Maximum atomic spin moments of crystals of space group Amm2

Listed here are 8 crystals of space group Amm2 with their maximum atomic spin moments, calculated at the LDA level using Quantum ESPRESSO 7.5. All structures had first been relaxed using PBEsol. The mean atomic mass in the table is not a result of the calculations but follows from the chemical formula.

```
crystal      max. spin moment of an atom (μB)  mean atomic mass (u)
Co4NiRu3                                 1.42                 74.70
TaMnH                                    1.16                 78.97
Ti3Co2PdGe3                              0.00                 65.09
CoNiSi                                   0.34                 48.57
Fe3Co4Ni                                 2.35                 57.74
Ni2CuAgPd2                               0.54                 83.61
TaV3O8                                   1.09                 38.48
Al2Co3Cu3                                0.89                 52.68
```

Fe3Co4Ni has the largest maximum atomic spin moment in the table, at 2.35 μB, while Ti3Co2PdGe3 has the smallest, at 0.00 μB. Across this set, the mean atomic mass gives no reliable indication of the maximum atomic spin moment.